# Formation energies computed for crystals of space group R-3m

We calculate the formation energies of 11 crystals of space group R-3m with PBEsol in VASP 6.6.1, and the following table reports the results. The mean atomic mass does not come from the calculations. It follows directly from the formula.

| crystal | formation energy (eV/atom) | mean atomic mass (u) |
|---|---|---|
| ZrHf4N5 | -1.983 | 88 |
| BaHgTe2 | -0.739 | 148 |
| Ta2Nb2WP5 | -0.401 | 89 |
| AuPO2 | -0.365 | 65 |
| Mg2GaNi3 | -0.365 | 49 |
| Ge2Sn2Se3S | -0.331 | 81 |
| In3Au2Sn | -0.237 | 143 |
| FePt | -0.096 | 125 |
| Cu2PI | 0.061 | 71 |
| WMoC2 | 0.140 | 76 |
| Tl4As3 | 0.164 | 149 |

Knowing the formation energy of a crystal in this table tells little about its mean atomic mass. The formation energy spans a range from -1.983 eV/atom for ZrHf4N5 to 0.164 eV/atom for Tl4As3.